We report the outward shift of the neighbours and maximum shift of a host atom of 14 point defects in crystals that contain lithium. Each value was calculated with PET-MAD-S 1.6, as implemented in UPET 0.3.1.

```json
[
  {"crystal": "LiNbSO", "crystal structure": "Pmm2", "defect": "S vacancy, cell of 31 atoms", "mean outward shift of neighbours (Å)": -0.239, "max. shift of a host atom (Å)": 1.45},
  {"crystal": "LiGeB4", "crystal structure": "Pmmm", "defect": "B vacancy (site 1 of 2), cell of 23 atoms", "mean outward shift of neighbours (Å)": 0.259, "max. shift of a host atom (Å)": 0.49},
  {"crystal": "LiTiS2", "crystal structure": "P-3m1", "defect": "S vacancy, cell of 35 atoms", "mean outward shift of neighbours (Å)": 0.260, "max. shift of a host atom (Å)": 0.37},
  {"crystal": "LiTa2S4", "crystal structure": "–", "defect": "Ta vacancy, sheet, cell of 27 atoms", "mean outward shift of neighbours (Å)": 0.040, "max. shift of a host atom (Å)": 0.24},
  {"crystal": "LiGa2Ir", "crystal structure": "Heusler", "defect": "Ga-on-Li antisite, cell of 32 atoms", "mean outward shift of neighbours (Å)": 0.056, "max. shift of a host atom (Å)": 0.20},
  {"crystal": "LiIn2CuTe4", "crystal structure": "I-4", "defect": "In-on-Li antisite, +2% biaxial strain in the (001) plane, cell of 32 atoms", "mean outward shift of neighbours (Å)": 0.108, "max. shift of a host atom (Å)": 0.12},
  {"crystal": "Li2AlPd", "crystal structure": "F-43m", "defect": "Pd-on-Al antisite, cell of 32 atoms", "mean outward shift of neighbours (Å)": -0.012, "max. shift of a host atom (Å)": 0.12},
  {"crystal": "Li2Zn", "crystal structure": "R3m", "defect": "Li vacancy (site 2 of 2), cell of 26 atoms", "mean outward shift of neighbours (Å)": -0.041, "max. shift of a host atom (Å)": 0.11},
  {"crystal": "LiFeP", "crystal structure": "P4/nmm", "defect": "Li-on-Fe antisite, cell of 24 atoms", "mean outward shift of neighbours (Å)": 0.104, "max. shift of a host atom (Å)": 0.10},
  {"crystal": "LiYS2", "crystal structure": "R-3m", "defect": "Li vacancy, cell of 27 atoms", "mean outward shift of neighbours (Å)": 0.081, "max. shift of a host atom (Å)": 0.09},
  {"crystal": "Li2InPd", "crystal structure": "F-43m", "defect": "Li-on-Pd antisite, cell of 32 atoms", "mean outward shift of neighbours (Å)": 0.070, "max. shift of a host atom (Å)": 0.08},
  {"crystal": "Li3Ga2", "crystal structure": "R-3m", "defect": "Li-on-Ga antisite, cell of 35 atoms", "mean outward shift of neighbours (Å)": 0.023, "max. shift of a host atom (Å)": 0.07},
  {"crystal": "LiZn2Au", "crystal structure": "Heusler", "defect": "Au-on-Li antisite, cell of 32 atoms", "mean outward shift of neighbours (Å)": 0.002, "max. shift of a host atom (Å)": 0.07},
  {"crystal": "Li", "crystal structure": "R-3m", "defect": "Li vacancy (site 1 of 2), cell of 47 atoms", "mean outward shift of neighbours (Å)": -0.032, "max. shift of a host atom (Å)": 0.07}
]
```

Crystals that contain sulfur, 4 in number, have a mean maximum shift of a host atom of 0.54 Å, whereas the others have one of 0.14 Å. In this table, the maximum shift of a host atom and the outward shift of the neighbours vary largely independently of each other.